Density, formation energy and mean nearest-neighbour distance in crystals that contain oxygen

Calculations with MACE-MPA-0 in MACE provide the density, formation energy and mean nearest-neighbour distance of the 10 crystals that contain oxygen compiled below. Mean atomic masses were determined from the formulas and are not computed results.

| crystal | density (g/cm³) | mean atomic mass (u) | formation energy (eV/atom) | mean nearest-neighbour distance (Å) |
|---|---|---|---|---|
| Ce2HfO6 (P-3m1) | 8.075 | 61.6 | −3.605 | 2.26 |
| CeLu2YO6 (R32) | 7.826 | 67.5 | −3.600 | 2.20 |
| La3Eu3Ga2O10 (Fmm2) | 7.581 | 65.1 | −2.841 | 2.14 |
| Mg3Cu2O5 (Immm) | 4.806 | 28.0 | −1.874 | 2.11 |
| Y3AlO6 (R-3) | 4.854 | 39.0 | −3.412 | 2.11 |
| Ti4O5 (I4/m) | 4.871 | 30.2 | −2.828 | 2.05 |
| Hf3TiO8 (Pmm2) | 8.880 | 59.3 | −3.515 | 1.99 |
| La4Si3O12 (R-3m) | 6.557 | 43.8 | −3.202 | 1.93 |
| Na2PClO8 (P3) | 1.334 | 20.0 | −1.220 | 1.62 |
| BaMgC2O6 (R-3c) | 3.645 | 28.2 | −2.331 | 1.53 |

A higher formation energy generally goes with a lower density in this set. La3Eu3Ga2O10 and Y3AlO6 run counter to this trend. The formation energy is −2.841 eV/atom for La3Eu3Ga2O10 and −3.412 eV/atom for Y3AlO6, whereas the density is 7.581 g/cm³ and 4.854 g/cm³, so that the density of La3Eu3Ga2O10 is higher despite its higher formation energy. Among the entries, the highest formation energy belongs to Na2PClO8, at −1.220 eV/atom, and the lowest to Ce2HfO6, at −3.605 eV/atom.